Using PBEsol in VASP, the electron affinity, mean nearest-neighbour distance and minimum direct gap were calculated for 14 films that contain zinc, and these values make up the table below.

| crystal | crystal structure | film | electron affinity (eV) | mean nearest-neighbour distance (Å) | minimum direct gap (eV) |
|---|---|---|---|---|---|
| NaZnP(100) | P4/nmm | 12.0 Å | 3.0 | 2.59 | 0.8 |
| MgZn2Te2Se(100) | Imm2 | 4.3 Å | 3.2 | 2.49 | 2.4 |
| ZnTe(10-10) | wurtzite | 3.7 Å | 3.2 | 2.56 | 2.2 |
| Mg2Zn3Te5(100) | Imm2 | 8.8 Å | 3.4 | 2.63 | 2.1 |
| MgZn3Se2S2(11-20) | P3m1 | 5.9 Å | 3.5 | 2.34 | 2.5 |
| Zn2CdSeS2(11-20) | P3m1 | 7.9 Å | 4.0 | 2.34 | 1.9 |
| ZnSiN2(11-20) | P3m1 | 6.1 Å | 4.1 | 1.75 | 1.3 |
| Mg4ZnO5(100) | – | 13 Å, Mg at the surface | 4.1 | 2.00 | 0.2 |
| ZnSnBi2(11-20) | R3m | 4.6 Å | 4.1 | 2.75 | 0.6 |
| ZnSiP2(11-20) | P3m1 | 3.7 Å | 4.2 | 2.19 | 1.8 |
| ZnSnTeC(11-20) | R3m | 7.6 Å | 4.4 | 2.17 | 0.7 |
| ZnO(001) | rock salt | 17.1 Å | 4.4 | 2.13 | 2.2 |
| ZnGeN2(11-20) | P3m1 | 4.8 Å | 5.1 | 1.83 | 0.6 |
| ZnWO4(001) | P2/c | 7.4 Å | 5.6 | 1.86 | 2.1 |

There is a tendency in the table for a larger electron affinity to go together with a smaller mean nearest-neighbour distance, even if not every crystal fits it. When ZnSnBi2(11-20) and MgZn2Te2Se(100) are compared, the tendency is reversed: ZnSnBi2(11-20) has the larger electron affinity, 4.1 eV against 3.2 eV, yet its mean nearest-neighbour distance is larger, 2.75 Å against 2.49 Å.